# Results for crystals that contain calcium: formation energy, Fermi velocity and volume per atom

This table gives the formation energy, Fermi velocity and volume per atom of 8 crystals that contain calcium as calculated with LDA in CP2K.

\begin{tabular}{lrrrr}
\hline
crystal & structure & formation energy (eV/atom) & mean Fermi velocity (×10⁵ m/s) & volume per atom (Å³) \\
\hline
CaGe2 & I4/mmm & -0.34 & 8.926 & 20.87 \\
CaCd & CsCl type & -0.39 & 6.979 & 25.77 \\
CaGe2 & P6/mmm & -0.41 & 8.043 & 22.05 \\
CaGe2 & Cmmm & -0.42 & 7.830 & 22.22 \\
CaScSiH & P-6m2 & -0.53 & 4.105 & 17.89 \\
Ca2InSb & Amm2 & -0.78 & 3.646 & 28.14 \\
Ca2GaSb & Amm2 & -0.78 & 3.489 & 25.99 \\
Ca2SnSb & Amm2 & -0.79 & 4.859 & 27.94 \\
\hline
\end{tabular}

The Fermi velocity and the formation energy move mostly in the same direction: a higher Fermi velocity usually goes with a higher formation energy. Compare Ca2SnSb with Ca2InSb: although Ca2SnSb has the higher Fermi velocity, 4.859 ×10⁵ m/s as opposed to 3.646 ×10⁵ m/s, its formation energy (-0.79 eV/atom) is lower than that of Ca2InSb (-0.78 eV/atom). The 3 crystals that contain antimony have a mean formation energy of -0.78 eV/atom, the others one of -0.42 eV/atom.